We calculated ionisation energy, band gap and electron affinity for 13 single layers. The method was PBEsol, and the program was VASP. Structure relaxation was done separately, with PBE+D3(BJ).

| crystal | ionisation energy (eV) | band gap (eV) | electron affinity (eV) |
|---|---|---|---|
| WS2 | 5.7 | 1.92 | 3.77 |
| InS | 6.4 | 1.87 | 4.55 |
| SnO2 | 8.4 | 2.64 | 5.80 |
| BiSbTe2Se | 5.1 | 0.67 | 4.45 |
| ZrHf2S6 | 6.3 | 1.07 | 5.28 |
| MoS2 | 5.9 | 1.79 | 4.14 |
| ZrV2H2O6 | 7.8 | 2.73 | 5.08 |
| P | 4.9 | 0.70 | 4.23 |
| GaSe | 5.9 | 1.97 | 3.91 |
| GeP | 5.6 | 1.59 | 4.01 |
| CdI2 | 6.3 | 2.37 | 3.93 |
| CrGeTe3 | 4.8 | 0.18 | 4.66 |
| TiPbBr6 | 6.8 | 1.47 | 5.31 |

The band gap ranges from 0.18 eV for CrGeTe3 to 2.73 eV for ZrV2H2O6. Sorting by the band gap roughly sorts the crystals by the ionisation energy as well, in the same direction.

GaSe and TiPbBr6 go against the tendency. The band gap is larger for GaSe, at 1.97 eV against 1.47 eV. Its ionisation energy is still lower, at 5.9 eV against 6.8 eV. WS2 likewise runs against the tendency when compared with ZrHf2S6. The band gap of WS2 is 1.92 eV, which is larger than the 1.07 eV of ZrHf2S6. Its ionisation energy, however, is 5.7 eV and thus lower than 6.3 eV.